For 7 crystals of three elements I calculated the density, mean nearest-neighbour distance and density of states near the Fermi level with PBE+rVV10L, using VASP 6.6.1. The results are in the table. Unlike the other columns, the mean atomic mass came from the formula alone.

| crystal | mean atomic mass (u) | density (g/cm³) | mean nearest-neighbour distance (Å) | DOS within 0.2 eV of the Fermi level (states/eV per atom) |
|---|---|---|---|---|
| NaInO (P4/mmm) | 51 | 5.0 | 2.2959 | 0.22 |
| ZrMoP2 (Imm2) | 62 | 6.3 | 2.5097 | 0.28 |
| Cr3GaB4 (Pmmm) | 34 | 6.4 | 1.9587 | 0.57 |
| In2AuSb3 (Imm2) | 132 | 6.5 | 2.7395 | 0.45 |
| Zr2TiN3 (P-3m1) | 45 | 6.7 | 2.2237 | 0.35 |
| Ti2AlPt (P3m1) | 79 | 8.2 | 2.7097 | 0.77 |
| LiPd2Ge (Heusler) | 73 | 8.8 | 2.6206 | 0.46 |

There was a general tendency for a higher density to go with a higher density of states near the Fermi level. One exception was Zr2TiN3: its density was higher than that of Cr3GaB4 (6.7 g/cm³ against 6.4 g/cm³), yet its density of states near the Fermi level was lower (0.35 states/eV per atom against 0.57 states/eV per atom). Similar density did not mean similar density of states near the Fermi level here: ZrMoP2 and Cr3GaB4 had 6.3 g/cm³ and 6.4 g/cm³, but 0.28 states/eV per atom and 0.57 states/eV per atom. The lowest density of states near the Fermi level belonged to NaInO (0.22 states/eV per atom) and the highest density of states near the Fermi level to Ti2AlPt (0.77 states/eV per atom).